**Computed values of outward shift of the neighbours, gap between filled and empty levels, defect formation energy and maximum shift of a host atom in oxygen vacancies**

Each row of the table is one of 11 oxygen vacancies. The columns hold outward shift of the neighbours, gap between filled and empty levels, defect formation energy and maximum shift of a host atom. These were obtained from calculations with PBE+D3(BJ) in VASP.

\begin{tabular}{lrrrrrr}
\hline
crystal & crystal structure & defect & mean outward shift of neighbours (Å) & gap between filled and empty levels (eV) & defect formation energy (eV) & max. shift of a host atom (Å) \\
\hline
MgSn3O4 & P2\_1/m & O vacancy (site 1 of 4), cell of 31 atoms & -0.055 & 0.44 & 3.878 & 0.2 \\
WMoO4 & P-6m2 & O vacancy (next to 3 Mo), cell of 23 atoms & -0.009 & 0.13 & 4.492 & 0.0 \\
AlHO2 & Cmc2\_1 & O vacancy (4-fold site), +0.8\% biaxial strain in the (010) plane, cell of 31 atoms & -0.028 & 3.47 & 7.023 & 0.0 \\
NaBH8O7 & P-1 & O vacancy (site 5 of 7), cell of 33 atoms & -1.043 & 3.95 & 3.638 & 1.1 \\
MgPbO2 & P4mm & O vacancy, cell of 31 atoms & 0.178 & 0.00 & 4.420 & 0.2 \\
CdH2O2 & P-3m1 & O vacancy, +1\% biaxial strain in the (0001) plane, cell of 44 atoms & -1.194 & 2.16 & 3.428 & 1.2 \\
Mg3H4O5 & P-3m1 & O vacancy (site 2 of 3), cell of 47 atoms & -0.934 & 4.49 & 4.019 & 0.9 \\
HfO2 & CdI2 type & O vacancy, cell of 26 atoms & 0.013 & 0.84 & 6.992 & 0.1 \\
SbOF & Pnma & O vacancy, cell of 23 atoms & -0.077 & 1.54 & 4.003 & 0.4 \\
Mg4H2O5 & P-3m1 & O vacancy (site 3 of 3), cell of 43 atoms & 0.011 & 1.81 & 6.965 & 0.0 \\
Hg2SiO4 & Fddd & O vacancy, cell of 27 atoms & 0.018 & 1.57 & 3.129 & 0.7 \\
\hline
\end{tabular}

For the O vacancy in Mg3H4O5 the defect formation energy is 4.019 eV, and for the O vacancy in SbOF it is 4.003 eV. These are close. The maximum shift of a host atom is 0.9 Å and 0.4 Å, which is a clear difference. Sorting by defect formation energy gives a rough picture of the maximum shift of a host atom. Crystals with a higher defect formation energy mostly have a smaller maximum shift of a host atom. The O vacancy in NaBH8O7 and the O vacancy in Hg2SiO4 are an example of an exception. Although the defect formation energy of the O vacancy in NaBH8O7 is higher, at 3.638 eV against 3.129 eV, its maximum shift of a host atom is larger, at 1.1 Å against 0.7 Å. Defect energies are given for atoms exchanged with the pure elements. The defects carry no charge.